### Calculated elastic constant C44 and longitudinal speed of sound of crystals that contain oxygen

Below are 12 crystals that contain oxygen with their elastic constant C44 and longitudinal speed of sound, each calculated with r2SCAN+rVV10 using VASP.

| crystal | structure | C44 (GPa) | longitudinal speed of sound (km/s) |
|---|---|---|---|
| La3InO | Pm-3m | 39.4 | 4.28 |
| Cu2O | Pn-3m | 2.5 | 4.65 |
| Y3InO | Pm-3m | 53.9 | 5.10 |
| CdO | rock salt | 50.8 | 5.29 |
| BaGaO2F | P4/mmm | 89.9 | 6.30 |
| Hf3NbO8 | Pm-3m | 78.6 | 6.69 |
| BaScO2F | P4/mmm | 66.0 | 6.71 |
| WO3 | P4/nmm | 61.7 | 6.73 |
| SrTi2PbO6 | Fm-3m | 115.8 | 7.18 |
| BaSrTi2O6 | Fm-3m | 128.8 | 7.92 |
| RbNbO3 | cubic perovskite | 113.3 | 8.03 |
| ZrO2 | fluorite | 72.5 | 8.19 |

The elastic constant C44 and the longitudinal speed of sound tend to move in the same direction here, so crystals with a higher elastic constant C44 generally have a higher longitudinal speed of sound. Compare BaGaO2F and WO3. The elastic constant C44 is higher for BaGaO2F (89.9 GPa against 61.7 GPa), but the longitudinal speed of sound of BaGaO2F is lower (6.30 km/s against 6.73 km/s), contrary to the trend. Of all the crystals listed, ZrO2 has the highest longitudinal speed of sound (8.19 km/s) and La3InO the lowest (4.28 km/s).